The following table gives mean nearest-neighbour distance and band gap for 14 sheets that contain tellurium, as calculated by SIESTA at the PBEsol level.

| crystal | mean nearest-neighbour distance (Å) | band gap (eV) |
|---|---|---|
| Ga2Tl2TeS3 | 2.4758 | 0.38 |
| WMoTeSeS2 | 2.4848 | 1.31 |
| W4Te3S5 | 2.5011 | 0.00 |
| NbWTe2S2 | 2.5287 | 0.00 |
| WMoTe2SeS | 2.5332 | 1.36 |
| Ta2NbVTeSe7 | 2.5757 | 0.00 |
| PtTeSe | 2.6035 | 0.91 |
| CuTe | 2.6036 | 0.00 |
| Mo4Te7S | 2.6763 | 0.00 |
| NaGaTeSe | 2.7507 | 0.00 |
| Sc2Te3 | 2.8589 | 0.46 |
| SbAsTe2Se | 2.9010 | 0.72 |
| GeSb2Te3Se | 2.9207 | 0.25 |
| InSbTe3 | 2.9693 | 0.00 |

The largest mean nearest-neighbour distance in the table is that of InSbTe3 (2.9693 Å), the smallest that of Ga2Tl2TeS3 (2.4758 Å). Across the listed crystals, band gap and mean nearest-neighbour distance vary without a clear connection.